### Calculation of substitution energy and gap between filled and empty levels for mercury-doped crystals that contain tellurium

The table lists the substitution energy and gap between filled and empty levels of 9 mercury-doped crystals that contain tellurium, as calculated with r2SCAN in VASP 6.6.1.

<table>
<tr><th>crystal</th><th>crystal structure</th><th>defect</th><th>substitution energy (eV)</th><th>gap between filled and empty levels (eV)</th></tr>
<tr><td>SrTe</td><td>rock salt</td><td>Hg-doped, cell of 32 atoms</td><td>4.89</td><td>0.844</td></tr>
<tr><td>Mg5Te3Se2</td><td>R-3m</td><td>Hg-doped, cell of 30 atoms</td><td>2.62</td><td>0.373</td></tr>
<tr><td>MgTe</td><td>wurtzite</td><td>Hg-doped, cell of 36 atoms</td><td>1.82</td><td>2.347</td></tr>
<tr><td>AlAgTe2</td><td>I-42d</td><td>Hg-doped, cell of 32 atoms</td><td>1.66</td><td>0.000</td></tr>
<tr><td>Ga2Te5</td><td>I4/m</td><td>Hg-doped, cell of 56 atoms</td><td>1.46</td><td>0.000</td></tr>
<tr><td>Zn4CdTe4Se</td><td>Imm2</td><td>Hg-doped, cell of 50 atoms</td><td>0.87</td><td>1.419</td></tr>
<tr><td>ZnTe</td><td>wurtzite</td><td>Hg-doped, cell of 36 atoms</td><td>0.85</td><td>1.642</td></tr>
<tr><td>CdTe</td><td>wurtzite</td><td>Hg-doped, cell of 36 atoms</td><td>0.78</td><td>1.083</td></tr>
<tr><td>ZnCu2SiTe4</td><td>I-42m</td><td>Hg-doped, cell of 32 atoms</td><td>0.72</td><td>0.358</td></tr>
</table>

The gap between filled and empty levels does not follow the substitution energy in any clear way here.

The defects are taken as neutral, and their energies refer to atoms exchanged with the pure elements.